Computed net spin moments per atom of crystals of space group P3m1

For 11 crystals of space group P3m1 we calculated the net spin moments per atom with rVV10 in VASP 6.6.1, and the table collects the results. The mean atomic mass is not a calculated result. It follows directly from the formula.

| crystal | mean atomic mass (u) | net moment per atom (μB) |
|---|---|---|
| HfCuGe2O5 | 51.9 | 0.02 |
| VGe2SbS5 | 53.1 | 0.22 |
| Ti3ReTeS7 | 56.8 | 0.02 |
| FeBrCl | 57.1 | 1.33 |
| VGe2BiS5 | 62.8 | 0.22 |
| Cd2FeBr5Cl | 79.5 | 0.44 |
| VWTe3S | 108.3 | 0.15 |
| Re2TeSe2S | 115.0 | 0.07 |
| TaReTeSe3 | 121.9 | 0.04 |
| Re3WTe3Se5 | 126.7 | 0.11 |
| Re3WTe6Se2 | 138.8 | 0.14 |

In this table there is no clear connection between the net spin moment per atom and the mean atomic mass. For the 6 crystals that contain tellurium, the net spin moment per atom averages 0.09 μB, compared with 0.45 μB for the remaining ones.

One caution: from calculations like these we cannot tell whether all of these crystals can be made, and some of them exist only on paper.